# Mean nearest-neighbour distance and surface energy of films that contain scandium: calculated values

Please find below the mean nearest-neighbour distance and surface energy of 12 films that contain scandium, which I calculated with PET-OMAD-S in UPET.

| crystal | crystal structure | film | mean nearest-neighbour distance (Å) | surface energy (J/m²) |
|---|---|---|---|---|
| ScTaO4(100) | Cmmm | 6.7 Å | 1.890 | 1.500 |
| ScGaN2(11-20) | P3m1 | 10.1 Å | 1.945 | 1.393 |
| Sc4InN5(100) | C2/m | 9.2 Å | 2.077 | 3.222 |
| CaScTlN2(11-20) | R3m | 5.1 Å | 2.131 | 1.395 |
| Sc4AlN5(010) | Immm | 8.9 Å | 2.137 | 1.222 |
| ScInN2(11-20) | R-3m | 4.9 Å | 2.177 | 2.265 |
| ScSi(001) | Cmcm | 10.9 Å | 2.558 | 1.571 |
| ScZnAlPd(110) | F-43m | 11.3 Å | 2.647 | 1.305 |
| ScGe(010) | Cmcm | 15.2 Å | 2.679 | 1.059 |
| ScTlSe2(11-20) | R-3m | 5.8 Å | 2.731 | 0.655 |
| ScHfSi(11-20) | P6_3/mmc | 4.7 Å | 2.779 | 1.255 |
| La3Sc(100) | Imm2 | 9.0 Å | 3.282 | 0.822 |

Crystals with a larger mean nearest-neighbour distance tend, on the whole, to have a lower surface energy. An exception can be seen in ScInN2(11-20), whose mean nearest-neighbour distance (2.177 Å) is larger than that of ScGaN2(11-20) (1.945 Å), while its surface energy (2.265 J/m²) is higher than that of ScGaN2(11-20) (1.393 J/m²). At 3.222 J/m², the surface energy of Sc4InN5(100) is the highest in the table. That of ScTlSe2(11-20), at 0.655 J/m², is the lowest.